**Calculated maximum gap near the Fermi level and distance to the site's neighbours of point defects in crystals that contain barium**

For 13 point defects in crystals that contain barium, the table shows maximum gap near the Fermi level and distance to the site's neighbours. These are results of HSE06 calculations run in the unnamed code.

```
crystal      crystal structure                      defect  max. gap near the Fermi level (eV)  mean distance to neighbours (Å)
BaO                  NiAs type   P-doped, cell of 48 atoms                               1.440                            3.031
BaNiO3                  P6_3mc  Pd-doped, cell of 30 atoms                               3.324                            1.983
BaBiO3                    C2/m                    12.5% As                               0.970                            1.887
BaScCuSe3                 Cmcm  Cl-doped, cell of 36 atoms                               1.567                            2.803
BaSrCa2Sb2O               I4mm   N-doped, cell of 35 atoms                               1.183                            2.441
BaSnO3        cubic perovskite                     8.33% S                               1.638                            2.369
BaMgF4                  Cmc2_1                    12.5% Cl                               7.396                            2.460
Ba2SiTe4                P2_1/m  Sr-doped, cell of 28 atoms                               1.812                            3.503
BaMoO4                  I4_1/a                      25% Sr                               5.644                            2.694
BaTiO3                    Amm2                    12.5% Zr                               3.923                            2.094
BaSi2                     Pnma  Fe-doped, cell of 48 atoms                               0.650                            2.538
BaCu2O2               I4_1/amd   P-doped, cell of 30 atoms                               1.151                            2.117
Ba2In2O5                  Ima2  Se-doped, cell of 36 atoms                               1.977                            2.518
```

Of the crystals listed, BaMgF4 with 12.5% Cl has the largest maximum gap near the Fermi level (7.396 eV). The smallest belongs to Fe-doped BaSi2 (0.650 eV). In this set, the distance to the site's neighbours does not follow the maximum gap near the Fermi level in any clear way.